**Calculated band gaps for crystals that contain zinc**

Here we have 12 crystals that contain zinc, and the table gives their band gaps as we calculate them with GLLB-SC in GPAW 26.7.0. The geometry comes from another method: we relax each crystal structure with LDA before computing anything else. The mean atomic mass in the table doesn't come from the calculations. We get it straight from the formula.

| crystal | structure | mean atomic mass (u) | band gap (eV) |
|---|---|---|---|
| MgZnO2 | R-3m | 30.4 | 5.176 |
| Sc2ZnSiO6 | I4/m | 27.9 | 4.608 |
| MgZnO2 | P3m1 | 30.4 | 4.051 |
| ZnS | zinc blende | 48.7 | 3.918 |
| MgZnO2 | P4/mmm | 30.4 | 3.481 |
| Zn3SeS2 | Cc | 56.5 | 3.442 |
| Mg2Zn3CdSe6 | P31m | 69.2 | 2.777 |
| ZnCd3S4 | P-43m | 66.4 | 2.698 |
| ZnCdSeS | P3m1 | 72.2 | 2.417 |
| Zn5HgTe6 | P3m1 | 107.8 | 1.292 |
| ZnSnP2 | Pmn2_1 | 61.5 | 1.074 |
| ZnGeAs2 | I-42d | 72.0 | 0.759 |

When the mean atomic mass goes up, the band gap mostly goes down. One exception shows up with Mg2Zn3CdSe6 and ZnSnP2: Mg2Zn3CdSe6 has the higher mean atomic mass (69.2 u against 61.5 u), and still its band gap is larger, 2.777 eV against 1.074 eV. The 4 crystals that contain oxygen have a mean band gap of 4.329 eV, and the others have one of 2.297 eV. If we scan the band gap column, MgZnO2 (R-3m) comes out on top and ZnGeAs2 ends up at the bottom.